**Crystals that contain magnesium and their calculated band gaps**

For 13 crystals that contain magnesium we calculated the band gaps with PBE in Quantum ESPRESSO 7.5, and the table collects the results. The geometry of each crystal comes from an earlier relaxation with PBEsol. Unlike the other columns, the mean atomic mass is fixed by the formula alone.

| crystal | structure | mean atomic mass (u) | band gap (eV) |
|---|---|---|---|
| MgSb2 | P2_1/m | 89.3 | 0.00 |
| MgMn3Cd2Te6 | P4/mmm | 98.3 | 0.00 |
| Mg2VBiN4 | I-4m2 | 45.6 | 0.00 |
| LaMg2Ni9 | R-3m | 59.6 | 0.00 |
| Mg2HfNbO6 | P4/mmm | 41.6 | 0.00 |
| MgHgH3F | Amm2 | 41.2 | 0.18 |
| MgMnO3 | I4/mcm | 25.4 | 0.48 |
| Mg2SiSnN4 | Ama2 | 31.4 | 0.90 |
| MgZn5O6 | R3 | 37.3 | 1.29 |
| Mg2SiSnN4 | I-4 | 31.4 | 2.19 |
| MgZnO2 | C2/m | 30.4 | 2.27 |
| MgCrO4 | Cmcm | 23.4 | 2.37 |
| Mg3CdF8 | Cmmm | 28.1 | 4.96 |

If you sort by mean atomic mass, the band gap tends to drop as you go along. It is a tendency, not a strict rule. One pair that breaks the pattern is Mg2SiSnN4 (I-4) and MgMnO3. The mean atomic mass of Mg2SiSnN4 (I-4) is 31.4 u and that of MgMnO3 is 25.4 u, yet the band gap of Mg2SiSnN4 (I-4), 2.19 eV, is larger than the 0.48 eV of MgMnO3.